Formation energy, mean nearest-neighbour distance and Poisson's ratio for a set of crystals of space group Pm-3m

WC calculations in SIESTA 5.4.2 give the formation energy, mean nearest-neighbour distance and Poisson's ratio of the 8 crystals of space group Pm-3m listed here. The mean atomic mass needs no calculation beyond the formula.

\begin{tabular}{lrrrr}
\hline
crystal & formation energy (eV/atom) & mean nearest-neighbour distance (Å) & mean atomic mass (u) & Poisson's ratio \\
\hline
Li8Se3S & -1.32 & 2.538 & 27.0 & 0.2003 \\
Mg8Si3Ge & -0.20 & 2.755 & 29.3 & 0.1778 \\
Ti3NbN4 & -1.96 & 2.137 & 36.6 & 0.2274 \\
Mg8SiGe3 & -0.27 & 2.760 & 36.7 & 0.1762 \\
Sr3PbO4 & -2.53 & 2.573 & 66.8 & 0.2517 \\
MgSn3Se4 & -0.66 & 2.955 & 87.0 & 0.2748 \\
SrPb3O4 & -1.54 & 2.593 & 96.7 & 0.2936 \\
SnPb3Te4 & -0.37 & 3.218 & 156.3 & 0.2494 \\
\hline
\end{tabular}

- Poisson's ratio and mean atomic mass tend to rise together, with a higher Poisson's ratio mostly paired with a higher mean atomic mass.
- Exceptions exist. For Li8Se3S, the Poisson's ratio is 0.2003 and the mean atomic mass 27.0 u, for Mg8SiGe3 they are 0.1762 and 36.7 u, so the Poisson's ratio of Li8Se3S is higher while its mean atomic mass is lower.
- The tendency also fails for MgSn3Se4 and SnPb3Te4: with 0.2748 against 0.2494, MgSn3Se4 has a higher Poisson's ratio, while its mean atomic mass of 87.0 u is lower than SnPb3Te4's 156.3 u.
- The mean Poisson's ratio is 0.2649 among the 3 crystals that contain lead and 0.2113 among the rest.
- The highest Poisson's ratio in the table belongs to SrPb3O4, 0.2936, the lowest to Mg8SiGe3, 0.1762.